Films that contain magnesium: mean nearest-neighbour distance and surface energy

Below are 15 films that contain magnesium. For each one, the table shows the mean nearest-neighbour distance and surface energy that come out of our PET-OMat-S calculations in UPET.

| crystal | crystal structure | film | mean nearest-neighbour distance (Å) | surface energy (J/m²) |
|---|---|---|---|---|
| MgSiN2(010) | Pna2_1 | 16.2 Å | 1.8142 | 1.955 |
| MgGaN(100) | P4/nmm | 4.8 Å | 1.9279 | 1.244 |
| MgSb2O6(100) | P4_2/mnm | 7.0 Å | 1.9741 | 1.141 |
| MgZrO3(11-20) | R3c | 8.0 Å | 2.0086 | 1.418 |
| MgZn2N2(10-11) | P-3m1 | 10.2 Å | 2.0696 | 0.839 |
| MgSiAs2(11-20) | P3m1 | 4.0 Å | 2.3523 | 0.272 |
| MgZn4Se4S(11-20) | R3m | 6.1 Å | 2.4074 | 0.359 |
| Mg2SnS3(10-10) | P-3m1 | 13.1 Å | 2.5146 | 0.626 |
| Mg2AsI(11-20) | R3m | 6.7 Å | 2.6056 | 0.289 |
| Mg4Te3Se(010) | Cm | 4.5 Å | 2.6381 | 0.262 |
| Li2MgPb(0001) | P6_3/mmc | 4.3 Å | 2.7887 | 0.380 |
| Mg2CdHgTe4(010) | Cm | 9.3 Å | 2.7889 | 0.221 |
| BaMg2As2(11-20) | P-3m1 | 13.4 Å | 2.7977 | 0.622 |
| MgCd3Te4(11-20) | R3m | 11.5 Å | 2.8105 | 0.223 |
| Mg5In(10-10) | P-62m | 4.8 Å | 3.0919 | 0.692 |

The surface energy runs from 0.221 J/m² for Mg2CdHgTe4(010) up to 1.955 J/m² for MgSiN2(010). The table shows a clear tendency. Crystals whose mean nearest-neighbour distance is larger mostly have a surface energy that is lower. Compare Mg5In(10-10) with MgSiAs2(11-20). With 3.0919 Å against 2.3523 Å, Mg5In(10-10) has the larger mean nearest-neighbour distance, yet its surface energy of 0.692 J/m² comes out higher than the 0.272 J/m² we find for MgSiAs2(11-20). Averaging the surface energy over the 3 crystals that contain nitrogen gives 1.346 J/m². Over the remaining crystals it gives 0.542 J/m².